**Crystals that contain nickel, calculated bulk modulus, longitudinal speed of sound and density**

Table lists 7 crystals that contain nickel with bulk modulus, longitudinal speed of sound and density, calculated with PBEsol in the unnamed plane-wave code.

| crystal | structure | bulk modulus (GPa) | longitudinal speed of sound (km/s) | density (g/cm³) |
|---|---|---|---|---|
| Zn2NiCu | Pmmm | 153 | 5.024 | 8.84 |
| NiAs2 | Pa-3 | 134 | 5.454 | 7.45 |
| CoNiW2 | Pmmm | 296 | 5.489 | 15.71 |
| Al3Fe2Ni3 | Amm2 | 177 | 6.197 | 6.66 |
| Al4Co3Ni2Ru3 | P2/m | 217 | 6.657 | 8.20 |
| Ni2BC | Amm2 | 270 | 6.729 | 7.40 |
| Mg4NiO5 | C2/m | 168 | 8.745 | 4.24 |

The highest density belongs to CoNiW2 (15.71 g/cm³) and the lowest to Mg4NiO5 (4.24 g/cm³). In most rows a higher longitudinal speed of sound goes with a lower density.

CoNiW2 vs Zn2NiCu: the longitudinal speed of sound of CoNiW2 is higher (5.489 km/s vs 5.024 km/s), its density higher (15.71 g/cm³ vs 8.84 g/cm³). Contrary to the trend. Similar longitudinal speed of sound, different density: NiAs2 (5.454 km/s, 7.45 g/cm³) and CoNiW2 (5.489 km/s, 15.71 g/cm³).